**The formation energy and elastic constant C44 of crystals of space group P-43m**

Calculations with PET-OMAD-S in UPET 0.3.1 provide the formation energy and elastic constant C44 of the 11 crystals of space group P-43m gathered in the table below.

```
crystal   formation energy (eV/atom)  C44 (GPa)
GeSn4C3                       0.7618       66.6
Ge7Sn                         0.0277       42.0
InB3P4                        0.0179       81.0
HfTi3C4                      −0.1306       61.7
GaB3P4                       −0.2354      112.4
Mg4SnN4                      −0.3770       71.6
GaAl3As4                     −0.3979       48.2
TaCu3S4                      −0.6301       18.0
Cs4SnTe4                     −0.8227        3.6
Mg4TeSe3                     −1.1037       16.1
Ca4SiBr4                     −1.3518        2.5
```

The formation energy and the elastic constant C44 tend to go together: where the formation energy is higher, the elastic constant C44 is mostly higher as well. Compare Ge7Sn and Mg4SnN4. Although the formation energy of Ge7Sn is higher (0.0277 eV/atom against −0.3770 eV/atom), its elastic constant C44 (42.0 GPa) is lower than the 71.6 GPa of Mg4SnN4. The highest formation energy in the table belongs to GeSn4C3 and the lowest to Ca4SiBr4, the two values being 0.7618 eV/atom and −1.3518 eV/atom.